Computed formation energy and maximum atomic spin moment across crystals of space group F-43m

We calculated the formation energy and maximum atomic spin moment for 10 crystals of space group F-43m using PBE in VASP, and the results are gathered in the table.

```json
[
  {"crystal": "Li4MnF7", "formation energy (eV/atom)": -2.777, "max. spin moment of an atom (μB)": 3.70},
  {"crystal": "Al4CdCuO8", "formation energy (eV/atom)": -2.336, "max. spin moment of an atom (μB)": 0.60},
  {"crystal": "CsLaTaFeO6", "formation energy (eV/atom)": -2.282, "max. spin moment of an atom (μB)": 3.99},
  {"crystal": "AlCoNiCu", "formation energy (eV/atom)": -0.180, "max. spin moment of an atom (μB)": 0.88},
  {"crystal": "La4ZnCo", "formation energy (eV/atom)": -0.166, "max. spin moment of an atom (μB)": 0.00},
  {"crystal": "Mn4Al13Ge4", "formation energy (eV/atom)": -0.137, "max. spin moment of an atom (μB)": 0.40},
  {"crystal": "Fe5Pd5B2", "formation energy (eV/atom)": -0.100, "max. spin moment of an atom (μB)": 2.82},
  {"crystal": "MnCoSb", "formation energy (eV/atom)": -0.085, "max. spin moment of an atom (μB)": 3.46},
  {"crystal": "MnAlNiSn", "formation energy (eV/atom)": 0.131, "max. spin moment of an atom (μB)": 3.35},
  {"crystal": "CoNi2Ru", "formation energy (eV/atom)": 0.223, "max. spin moment of an atom (μB)": 1.82}
]
```

The highest formation energy in the table belongs to CoNi2Ru, at 0.223 eV/atom. At the other end, Li4MnF7 has the lowest formation energy, at -2.777 eV/atom. The formation energy does not appear to depend in any clear way on the maximum atomic spin moment for these crystals. Among these crystals, 4 contain cobalt. Their mean formation energy is -0.052 eV/atom, while the rest have a mean formation energy of -1.250 eV/atom.